### Crystals of space group C2/c that contain oxygen and their band gap and effective hole mass

The table lists 16 crystals of space group C2/c that contain oxygen together with their band gap and effective hole mass, as calculated with r2SCAN in VASP.

| crystal | band gap (eV) | hole mass (mₑ) |
|---|---|---|
| LuScTi2O7 | 4.06 | 1.439 |
| YTaO4 | 4.60 | 1.851 |
| InCuW2O8 | 0.81 | 1.968 |
| NaCdBO3 | 2.70 | 1.604 |
| ScAlO3 | 4.52 | 0.940 |
| Si2GeO6 | 4.49 | 2.287 |
| LuYSi2O7 | 5.35 | 2.562 |
| YNbO4 | 4.13 | 1.819 |
| GaCuW2O8 | 0.87 | 2.502 |
| Ge2SnO6 | 3.04 | 2.858 |
| NaSbO2 | 1.72 | 0.942 |
| Ta2O5 | 3.61 | 3.910 |
| SiGe2SnO8 | 2.63 | 1.351 |
| CaMgSi2O6 | 5.93 | 2.166 |
| BaCuAgO2 | 2.14 | 0.953 |
| VAg3O4 | 1.14 | 1.245 |

The effective hole mass is largest for Ta2O5 and smallest for ScAlO3, with values of 3.910 mₑ and 0.940 mₑ. Put side by side, the effective hole mass and band gap values show no clear pattern. ScAlO3 and BaCuAgO2 have almost the same effective hole mass (0.940 mₑ and 0.953 mₑ), but their band gap differs clearly, 4.52 eV against 2.14 eV.